### Table of maximum zone-centre phonon frequency without LO shift, formation energy and minimum optical phonon frequency, crystals of three elements

The following table contains the maximum zone-centre phonon frequency without LO shift, formation energy and minimum optical phonon frequency of 7 crystals of three elements. All values are calculated, using PET-OMat-S in UPET 0.3.1.

```
crystal    structure  max. phonon at Γ, no LO shift (cm⁻¹)  formation energy (eV/atom)  min. optical phonon at Γ (cm⁻¹)
SrZrPt4        F-43m                                   222                     -0.7122                             29.5
Nb2W3Mo2        C2/m                                   263                     -0.0511                            110.0
SiPb3Se         P3m1                                   212                      0.0142                             19.1
NbW4C5        I4/mmm                                   645                      0.0948                             38.9
Si4GeSn3          P2                                   406                      0.1434                             49.4
B2AsN          P-4m2                                   805                      0.0983                            306.7
Au3Pd3Sn2        R3m                                   143                     -0.2473                             33.0
```

In most cases, a crystal with a higher maximum zone-centre phonon frequency without LO shift also has a higher formation energy. The tendency does not hold for SrZrPt4 and SiPb3Se. Although the maximum zone-centre phonon frequency without LO shift of SrZrPt4 is higher (222 cm⁻¹, compared with 212 cm⁻¹), its formation energy of -0.7122 eV/atom is lower than the 0.0142 eV/atom of SiPb3Se. The highest formation energy in the table belongs to Si4GeSn3, at 0.1434 eV/atom. The lowest belongs to SrZrPt4, at -0.7122 eV/atom.